Table of mean nearest-neighbour distance and shear modulus for crystals that contain tellurium

Listed here are 11 crystals that contain tellurium with their mean nearest-neighbour distance and shear modulus, calculated at the PBE level using VASP 6.6.1.

| crystal | mean nearest-neighbour distance (Å) | shear modulus (GPa) |
|---|---|---|
| MnTe (rock salt) | 2.88 | 29 |
| Zn3HgTe4 (P3m1) | 2.70 | 18 |
| Mg4Te2SeS (P3m1) | 2.62 | 14 |
| BaTeCNCl (P2_1/m) | 2.08 | 8 |
| Cd5Te2SeS2 (I-4m2) | 2.68 | 15 |
| MgZnTe2 (P4/mmm) | 2.93 | 21 |
| TeSe5 (C2) | 2.45 | 7 |
| ScCuTe2 (P3m1) | 2.67 | 23 |
| YTe (rock salt) | 3.08 | 22 |
| BeCd2TeSe2 (P3m1) | 2.49 | 19 |
| Zn2Cd2Te2SeS (Pmm2) | 2.56 | 19 |

A higher shear modulus usually goes together with a larger mean nearest-neighbour distance in this table. BeCd2TeSe2 does not fit this tendency: its shear modulus is higher than that of Cd5Te2SeS2 (19 GPa against 15 GPa), yet its mean nearest-neighbour distance is smaller (2.49 Å against 2.68 Å). MnTe and YTe form another exception. In my results the shear modulus of MnTe is 29 GPa and that of YTe is 22 GPa, making it the higher shear modulus of the two. The mean nearest-neighbour distance of MnTe, however, is 2.88 Å, which is smaller than the 3.08 Å found for YTe.